For this report, 9 crystals that contain tungsten were studied. Their density and volume per atom, as calculated with r2SCAN in VASP 6.6.1, are shown in the table. The mean atomic mass is included for comparison. It is found from the formula rather than from the calculations.

```
crystal,density (g/cm³),volume per atom (Å³),mean atomic mass (u)
HfW2 (cubic Laves),16.614,18.20,182.1
TaW2Mo (C2/c),16.389,16.33,161.1
HfW2N3 (I4/mmm),14.954,10.89,98.0
Ta3WC4 (Cmmm),14.679,10.96,96.8
W3PN2 (R32),14.163,11.93,101.8
V3W4N7 (P3m1),12.232,9.56,70.4
TiWN2 (Imm2),10.947,9.85,64.9
W4Si7Ge (Amm2),10.198,13.63,83.7
VWGe4 (Pmc2_1),9.435,15.41,87.6
```

The volume per atom ranges from 9.56 Å³ for V3W4N7 up to 18.20 Å³ for HfW2. The volume per atom and the mean atomic mass seem to follow each other: in most cases, a crystal with a larger volume per atom also has a higher mean atomic mass. W4Si7Ge departs from this tendency: its volume per atom is larger than that of HfW2N3 (13.63 Å³ against 10.89 Å³), yet its mean atomic mass is lower (83.7 u against 98.0 u). A further exception is VWGe4. Its volume per atom is larger than that of W3PN2 (15.41 Å³ compared with 11.93 Å³), yet its mean atomic mass (87.6 u) is lower than that of W3PN2 (101.8 u). If the table is split, the 4 crystals that contain nitrogen give a mean volume per atom of 10.56 Å³, and the remaining crystals give 14.91 Å³.